I used the unnamed code with r2SCAN+D3(BJ) to calculate the volume per atom, density and band gap for 17 crystals that contain zinc. The table gives the values I obtained. I did not calculate the mean atomic mass, since it can be worked out from the chemical formula alone.

| crystal | structure | mean atomic mass (u) | volume per atom (Å³) | density (g/cm³) | band gap (eV) |
|---|---|---|---|---|---|
| ZnHg4Te4Se | R3m | 145.71 | 32.3 | 7.5 | 0.000 |
| ZnCd3Se4 | P-43m | 89.81 | 26.7 | 5.6 | 1.226 |
| ZnHgSeS | R3m | 94.25 | 23.8 | 6.6 | 0.259 |
| Zn3CdSe4 | P-43m | 78.05 | 23.8 | 5.5 | 1.635 |
| ZnCdSeS | R3m | 72.21 | 23.6 | 5.1 | 1.137 |
| Zn2BeTeSe2 | P3m1 | 70.89 | 22.3 | 5.3 | 1.948 |
| Zn3CdS4 | Amm2 | 54.60 | 21.7 | 4.2 | 2.381 |
| ZnSiSe3 | R-3 | 66.08 | 21.3 | 5.2 | 1.258 |
| ZnBeSe2 | P-4m2 | 58.08 | 19.5 | 4.9 | 3.090 |
| BaSrZn2S2O2 | Amm2 | 56.48 | 18.2 | 5.1 | 2.775 |
| LiZnP | half-Heusler | 34.43 | 15.1 | 3.8 | 1.543 |
| MgZnCdO3 | Cm | 41.68 | 13.0 | 5.3 | 1.088 |
| MgZn2O3 | P3m1 | 33.84 | 11.7 | 4.8 | 1.789 |
| MgZnO2 | P-4m2 | 30.42 | 11.7 | 4.3 | 2.562 |
| TiZn2SnO6 | R3 | 39.33 | 10.8 | 6.1 | 3.223 |
| ZnAl2SiO6 | I4/m | 24.34 | 10.0 | 4.0 | 2.567 |
| ZnO | rock salt | 40.69 | 9.6 | 7.0 | 1.624 |

- At the top of the range for volume per atom is ZnHg4Te4Se with 32.3 Å³, and at the bottom is ZnO with 9.6 Å³.
- In general I found that a higher mean atomic mass goes together with a larger volume per atom, but not in every case.
- I noticed at least one case that does not fit. With 40.69 u, the mean atomic mass of ZnO is higher than the 30.42 u of MgZnO2, but the volume per atom of ZnO is smaller, at 9.6 Å³ against 11.7 Å³.
- For the 7 crystals that contain oxygen, I got a mean volume per atom of 12.1 Å³, compared with 23.0 Å³ for all other crystals in the table.

Calculations like these do not show whether all of these crystals can actually be made, and some of them exist only on paper.